## Summary of volume per atom, density and band gap for crystals of space group Cm that contain selenium

This table holds calculated volume per atom, density and band gap for 9 crystals of space group Cm that contain selenium, obtained with PBEsol in VASP. The mean atomic mass followed directly from the chemical formula.

```
crystal         volume per atom (Å³)  density (g/cm³)  band gap (eV)  mean atomic mass (u)
CdHg3Pb2Te4Se2                  32.4            7.669           0.54                149.74
CdHg2Se3                        28.8            7.222           0.00                125.08
Ag2HgGeTe3Se                    29.8            6.629           0.00                118.84
Cd5HgSe6                        28.4            6.029           0.23                103.04
Sb6Se5C5                        21.6            5.707           0.00                 74.09
ZnBe2CdTe2Se2                   23.4            5.401           1.32                 76.12
Ge4TeSeS2                       21.9            5.322           0.20                 70.15
ZrSeS                           23.9            4.685           0.00                 67.42
Mg3ZnCd2Se6                     26.2            4.424           1.45                 69.75
```

CdHg3Pb2Te4Se2 had the largest volume per atom, 32.4 Å³, and Sb6Se5C5 the smallest, 21.6 Å³. A larger volume per atom tended to go with a higher mean atomic mass. This did not hold for ZrSeS and Sb6Se5C5. ZrSeS had a larger volume per atom (23.9 Å³, against 21.6 Å³ for Sb6Se5C5), and yet its mean atomic mass was lower: 67.42 u against 74.09 u. Averaged over the 4 crystals that contain mercury, the volume per atom was 29.9 Å³, compared with 23.4 Å³ for the others.